## Crystals that contain sulfur: minimum direct gaps

For this report, 11 crystals that contain sulfur were studied. Their minimum direct gaps, as calculated with LDA in GPAW 26.7.0, are shown in the table. For the relaxation of the crystal structures, PBE was used, a different method from the one behind these values. The mean atomic mass does not come from the calculations, since it is fixed by the chemical formula.

| crystal | mean atomic mass (u) | minimum direct gap (eV) |
|---|---|---|
| Al2CS (R3m) | 24.5 | 1.76 |
| NaS (P-62m) | 27.5 | 1.51 |
| BaLiB3S6 (Cc) | 33.6 | 2.78 |
| AlInS3 (R-3) | 47.6 | 1.25 |
| MgZnSeS (P3m1) | 50.2 | 1.41 |
| HfSiGeS6 (P2) | 52.4 | 1.37 |
| KTaSO2 (P4/mmm) | 56.8 | 0.82 |
| Cd3HgS4 (Pm) | 83.3 | 0.39 |
| BiSbS3 (Cc) | 85.4 | 1.40 |
| Cd6Se5S (P3m1) | 91.8 | 0.28 |
| CdBi2S4 (I-42d) | 94.1 | 1.25 |

Among these crystals, the minimum direct gap is largest for BaLiB3S6 (2.78 eV) and smallest for Cd6Se5S (0.28 eV). As a rough trend, the mean atomic mass is lower for crystals whose minimum direct gap is larger. An exception is BiSbS3: its minimum direct gap is larger than that of AlInS3 (1.40 eV against 1.25 eV), yet its mean atomic mass is higher (85.4 u against 47.6 u). The same kind of deviation appears for CdBi2S4 and Cd3HgS4. The minimum direct gap of CdBi2S4 is larger (1.25 eV against 0.39 eV), while its mean atomic mass, 94.1 u, is higher than the value of 83.3 u for Cd3HgS4. For the crystals that contain cadmium, 3 in total, the mean minimum direct gap is 0.64 eV. For the rest it is 1.54 eV.